Calculations with PBEsol in VASP 6.6.1 gave the change in volume per atom, density of states near the Fermi level and distance to the site's neighbours of the 7 point defects in crystals that contain tin shown below.

```
crystal      crystal structure                      defect  change in volume (%)  DOS within 0.4 eV of the Fermi level (states/eV per atom)  mean distance to neighbours (Å)
Ti2Ga2GeSn                P4mm  Cd-doped, cell of 24 atoms                  -0.7                                                        0.6                           2.8167
LaSn3               Cu3Au type   Y-doped, cell of 32 atoms                  -0.7                                                        0.6                           3.3000
SnSb2Te2Se2               R-3m  Ga-doped, cell of 28 atoms                  -1.6                                                        0.4                           2.7814
ZnAu2SnTe4               I-42m  In-doped, cell of 32 atoms                  -0.4                                                        0.3                           2.8141
Si5Sn3                    P3m1                      20% Al                   2.9                                                        0.2                           2.5187
SnC                       P3m1                     16.7% N                   0.7                                                        0.2                           1.5127
Ge4Sn                     Imm2                    12.5% As                   1.5                                                        0.2                           2.4874
```

Crystals with a higher density of states near the Fermi level tend to have a smaller change in volume per atom. Compare Cd-doped Ti2Ga2GeSn and Ga-doped SnSb2Te2Se2. The density of states near the Fermi level is higher for Cd-doped Ti2Ga2GeSn (0.6 states/eV per atom) than for Ga-doped SnSb2Te2Se2 (0.4 states/eV per atom), while the change in volume per atom is larger for Cd-doped Ti2Ga2GeSn (-0.7 %) than for Ga-doped SnSb2Te2Se2 (-1.6 %).